We calculated the change in volume per atom and density of states near the Fermi level of 7 point defects in crystals that contain copper with PBE, using GPAW, and collected the results in the table below.

| crystal | crystal structure | defect | change in volume (%) | DOS within 0.4 eV of the Fermi level (states/eV per atom) |
|---|---|---|---|---|
| CuAu2Sn3 | P-31m | 25% Ga | 1.2 | 0.41 |
| LaCu2Sn2 | P4/nmm | 12.5% Sb | -0.1 | 0.34 |
| Al5Cu3 | Pm | 16.7% Ag | 3.0 | 0.33 |
| CuAu3 | P4/mmm | Pd-doped, +1.5% biaxial strain in the (001) plane, cell of 32 atoms | -0.6 | 0.29 |
| AlCu | WC type | Ge-doped, cell of 36 atoms | 0.6 | 0.26 |
| LiCu2P2 | I4/mmm | 25% S | 3.0 | 0.21 |
| Be2Cu | cubic Laves | 6.25% Pd | 0.7 | 0.16 |

The density of states near the Fermi level ranged from 0.16 states/eV per atom for Be2Cu with 6.25% Pd to 0.41 states/eV per atom for CuAu2Sn3 with 25% Ga. We found no systematic connection between the change in volume per atom and the density of states near the Fermi level here.